### Maximum gap near the Fermi level and defect formation energy computed for a set of gallium interstitials

This table records the maximum gap near the Fermi level and defect formation energy obtained for 7 gallium interstitials. All values were calculated with r2SCAN in VASP.

| crystal | crystal structure | defect | max. gap near the Fermi level (eV) | defect formation energy (eV) |
|---|---|---|---|---|
| Al2Ga4P5N | C2 | Ga interstitial, cell of 37 atoms | 0.363 | 3.594 |
| Ga3In2As5 | Imm2 | Ga interstitial, cell of 31 atoms | 0.544 | 2.917 |
| Ga2Se3 | Cc | Ga interstitial, cell of 31 atoms | 1.133 | 3.983 |
| Ga2BiSe4 | P4/nnc | Ga interstitial, cell of 29 atoms | 1.611 | 1.334 |
| GaCuTe2 | I-42d | Ga interstitial, cell of 33 atoms | 0.471 | 2.133 |
| Sc5GaN6 | Amm2 | Ga interstitial, cell of 25 atoms | 0.576 | 4.657 |
| Al3Ga2InN6 | Pm | Ga interstitial, cell of 25 atoms | 0.793 | 8.378 |

Of all entries, the maximum gap near the Fermi level of the Ga interstitial in Ga2BiSe4 was largest (1.611 eV), and that of the Ga interstitial in Al2Ga4P5N was smallest (0.363 eV). No clear relation between maximum gap near the Fermi level and defect formation energy was seen in this table.